Table of Poisson's ratio, estimated Vickers hardness, elastic constant C44 and Debye temperature for crystals of space group P3m1 that contain phosphorus

Listed below are the Poisson's ratio, estimated Vickers hardness, elastic constant C44 and Debye temperature of 11 crystals of space group P3m1 that contain phosphorus. All values were calculated with MACE-MPA-0 using MACE 0.3.16.

```
crystal      Poisson's ratio  estimated Vickers hardness (GPa)  C44 (GPa)  elastic Debye temperature (K)
Al2In4Sb3P3           0.3206                              3.35      19.23                          237.5
In2PN                 0.3436                              4.35      21.49                          278.4
In3AsP2               0.3218                              3.85      22.00                          253.7
InB2As2P              0.3410                              4.37      23.46                          308.2
AlIn2P3               0.3124                              5.02      28.18                          332.8
Al8Sb3As3P2           0.3099                              4.70      28.84                          334.3
AlGa2SbP2             0.2923                              4.89      30.75                          325.4
Ga2BP3                0.2939                              6.49      40.52                          428.6
GaBPN                 0.2579                              9.02      44.96                          537.3
Al2GaP2N              0.3042                              6.88      45.64                          484.5
B3SbAsP               0.3085                              9.61      56.47                          489.7
```

An elastic constant C44 of 56.47 GPa is calculated for B3SbAsP, the highest value in the table. The lowest, 19.23 GPa, belongs to Al2In4Sb3P3. Where the elastic constant C44 is higher, the estimated Vickers hardness is usually higher too.

This does not hold for In3AsP2 and In2PN. The elastic constant C44 of In3AsP2 is higher, 22.00 GPa against 21.49 GPa, while its estimated Vickers hardness is lower, 3.85 GPa against 4.35 GPa. A mean elastic constant C44 of 22.87 GPa is found for the 5 crystals that contain indium, compared with 41.20 GPa for the rest.